### Calculated volumes per atom of crystals that contain titanium

For this exercise we took 6 crystals that contain titanium and calculated their volumes per atom with SevenNet-l3i5, using SevenNet. The results are in the table. The mean atomic mass in the table was not a result of the calculations. It followed directly from the chemical formula.

| crystal | structure | volume per atom (Å³) | mean atomic mass (u) |
|---|---|---|---|
| Sr2HfTiO6 | Fm-3m | 13.20 | 49.8 |
| Mg2TiMnO6 | P4/mmm | 10.93 | 24.7 |
| TiAl3Pt | P3m1 | 17.03 | 64.8 |
| Ba2HfTiO6 | P4/mmm | 14.04 | 59.7 |
| HfTiO4 | P321 | 26.26 | 48.4 |
| ZrTi3S8 | C222 | 20.52 | 40.9 |

The volume per atom was largest for HfTiO4 at 26.26 Å³ and smallest for Mg2TiMnO6 at 10.93 Å³. We looked for a trend between the volume per atom and the mean atomic mass and did not find one in this table.